Computed work function, density of states near the Fermi level and surface energy, films that contain titanium

Calculated values of work function, density of states near the Fermi level and surface energy follow for 11 films that contain titanium. Method: PBE. Program: Quantum ESPRESSO.

```
crystal	crystal structure	film	work function (eV)	DOS within 0.2 eV of the Fermi level (states/eV per atom)	surface energy (J/m²)
TiNbN2(001)	I4_1/amd	4.3 Å	2.92	0.647	1.16
Ti2SiGe3(100)	C2	6.5 Å	4.25	0.675	1.44
TiAl(11-20)	WC type	5.8 Å	3.44	0.712	1.46
TiC(001)	rock salt	8.7 Å	4.44	0.163	1.65
Ti2AlGa(110)	Pmmm	4.6 Å	4.31	1.638	1.68
TiVSi3Ge(100)	C2	6.2 Å	4.28	0.707	1.76
TiAl2CoNi2(11-20)	P3m1	8.2 Å	4.54	0.747	1.76
Ti2Zn(110)	I4/mmm	8.5 Å	4.22	1.652	1.89
TiSiN2(11-20)	R-3m	6.9 Å	4.10	0.388	2.18
HfTi2N3(001)	Immm	13.9 Å	3.25	0.387	2.61
Ti2CN(11-20)	R-3m	9.1 Å	3.63	0.470	3.16
```

Ti2CN(11-20) has the highest surface energy in the table, at 3.16 J/m², and TiNbN2(001) the lowest, at 1.16 J/m². No clear pattern links the surface energy to the density of states near the Fermi level among these crystals. The 4 crystals that contain nitrogen have a mean surface energy of 2.28 J/m². The others average 1.66 J/m².